Listed here are the maximum atomic spin moment, substitution energy and gap between filled and empty levels of 10 boron-doped crystals that contain oxygen, each value calculated with r2SCAN in VASP.

| crystal | crystal structure | defect | max. spin moment of an atom (μB) | substitution energy (eV) | gap between filled and empty levels (eV) |
|---|---|---|---|---|---|
| MgSiO3 | Cmcm | B-doped, cell of 60 atoms | 0.5 | 5.2 | 0.483 |
| ZrSiO4 | I4_1/a | B-doped, cell of 60 atoms | 0.2 | 4.6 | 0.000 |
| Si3GeO8 | C2 | B-doped, cell of 48 atoms | 0.3 | 4.5 | 0.321 |
| Mg2SiSnO6 | R3 | B-doped, cell of 40 atoms | 0.2 | 4.4 | 0.000 |
| Mg2SiO4 | P-3m1 | B-doped, cell of 42 atoms | 0.3 | 4.1 | 0.545 |
| MgZnSiO4 | Imma | B-doped, cell of 56 atoms | 0.1 | 3.9 | 0.000 |
| Li2SiO3 | Cmc2_1 | B-doped, cell of 36 atoms | 0.4 | 3.7 | 1.056 |
| MgO2 | Pa-3 | B-doped, cell of 48 atoms | 0.1 | 3.7 | 0.000 |
| Mg2GeO4 | spinel | B-doped, cell of 56 atoms | 0.2 | 2.6 | 0.000 |
| GeO2 | Pbcn | B-doped, cell of 24 atoms | 0.5 | 2.3 | 0.597 |

Averaged over the 6 crystals that contain magnesium, the gap between filled and empty levels is 0.171 eV. For the rest it is 0.493 eV. In most pairs of crystals, the one with the larger gap between filled and empty levels also has the larger maximum atomic spin moment. One deviation concerns B-doped Li2SiO3 and B-doped MgSiO3: with 1.056 eV against 0.483 eV, B-doped Li2SiO3 has the larger gap between filled and empty levels, yet its maximum atomic spin moment, 0.4 μB, is smaller than the 0.5 μB of B-doped MgSiO3.